Using the unnamed code with PBE+D3(BJ), gap between filled and empty levels and outward shift of the neighbours were computed for 12 point defects in crystals that contain selenium, and these values make up the table below.

```
crystal	crystal structure	defect	gap between filled and empty levels (eV)	mean outward shift of neighbours (Å)
Ga3InSe2S2	P3m1	S-on-Se antisite (site 1 of 2), cell of 32 atoms	0.92	-0.04
WMo3Se8	P-6m2	Se vacancy (site 1 of 4), cell of 35 atoms	0.73	-0.08
Mo2TeSe2S	P3m1	Te-on-Se antisite (site 1 of 2), cell of 24 atoms	0.46	0.04
Mo2Te2SeS	P3m1	Te-on-S antisite, cell of 24 atoms	0.42	0.09
HfSn2Se2S4	P3m1	Se vacancy (next to 3 Sn), cell of 35 atoms	0.33	-0.01
In4TeSe2S	P3m1	Se-on-Te antisite (site 2 of 2), cell of 48 atoms	0.18	-0.08
Zr3Se4S2	P-3m1	Se-on-S antisite, cell of 36 atoms	0.12	0.03
Bi2Sb4Te7Se2	Cm	Sb vacancy (site 3 of 4), cell of 29 atoms	0.00	-0.11
Bi4Te2Se	R-3m	Bi-on-Te antisite, cell of 28 atoms	0.00	-0.06
Bi2Se3	Pnma	Bi-on-Se antisite (site 2 of 3), cell of 40 atoms	0.00	0.11
TiSnSeS3	P3m1	Ti-on-Sn antisite, +1.6% biaxial strain in the (0001) plane, cell of 24 atoms	0.00	-0.10
TiSn2Se6	P-3m1	Sn-on-Ti antisite, cell of 36 atoms	0.00	0.13
```

Of all entries, the Sn-on-Ti antisite in TiSn2Se6 shows the largest outward shift of the neighbours (0.13 Å), while the Sb vacancy in Bi2Sb4Te7Se2 shows the smallest (-0.11 Å). Comparing outward shift of the neighbours with gap between filled and empty levels row by row, no consistent pattern appears.